# Calculated volume per atom and density of crystals that contain molybdenum

We calculate the volume per atom and density of 12 crystals that contain molybdenum. We use PBE+rVV10L and run the calculations in VASP. The table below shows the results. Mean atomic mass is a property of the formula. It is not an output of the calculations.

```json
[
  {"crystal": "MoTeSe", "structure": "P-3m1", "mean atomic mass (u)": 100.8, "volume per atom (Å³)": 23.11, "density (g/cm³)": 7.2},
  {"crystal": "TiMoTe2Se2", "structure": "P-6m2", "mean atomic mass (u)": 92.8, "volume per atom (Å³)": 23.57, "density (g/cm³)": 6.5},
  {"crystal": "TaWMoP3", "structure": "P-6", "mean atomic mass (u)": 92.3, "volume per atom (Å³)": 14.94, "density (g/cm³)": 10.3},
  {"crystal": "MoSe2", "structure": "CdI2 type", "mean atomic mass (u)": 84.6, "volume per atom (Å³)": 20.78, "density (g/cm³)": 6.8},
  {"crystal": "WMoN2", "structure": "P-3m1", "mean atomic mass (u)": 77.0, "volume per atom (Å³)": 10.10, "density (g/cm³)": 12.6},
  {"crystal": "TaWMo2Si8", "structure": "Cmm2", "mean atomic mass (u)": 65.1, "volume per atom (Å³)": 13.81, "density (g/cm³)": 7.8},
  {"crystal": "ZrMoP2", "structure": "Imm2", "mean atomic mass (u)": 62.3, "volume per atom (Å³)": 16.32, "density (g/cm³)": 6.3},
  {"crystal": "VMoSi", "structure": "half-Heusler", "mean atomic mass (u)": 58.3, "volume per atom (Å³)": 16.79, "density (g/cm³)": 5.8},
  {"crystal": "MoN", "structure": "WC type", "mean atomic mass (u)": 55.0, "volume per atom (Å³)": 10.12, "density (g/cm³)": 9.0},
  {"crystal": "ZrMoN2", "structure": "R-3m", "mean atomic mass (u)": 53.8, "volume per atom (Å³)": 11.00, "density (g/cm³)": 8.1},
  {"crystal": "MoS2", "structure": "R3m", "mean atomic mass (u)": 53.4, "volume per atom (Å³)": 18.16, "density (g/cm³)": 4.9},
  {"crystal": "MoB2", "structure": "P6/mmm", "mean atomic mass (u)": 39.2, "volume per atom (Å³)": 8.78, "density (g/cm³)": 7.4}
]
```

WMoN2 has the highest density in the table, at 12.6 g/cm³. MoS2 has the lowest, at 4.9 g/cm³. Crystals with a higher density mostly have a smaller volume per atom.

An exception is TaWMoP3 against MoB2. Its density is higher (10.3 g/cm³ against 7.4 g/cm³), yet its volume per atom is larger (14.94 Å³ against 8.78 Å³). The atoms of TaWMoP3 are heavier on average than those of MoB2, at 92.3 u against 39.2 u. This explains the higher density of TaWMoP3, even though its volume per atom is larger. Group the crystals. Those that contain tungsten (3 of them) average 10.2 g/cm³ in density. The remaining ones average 6.9 g/cm³.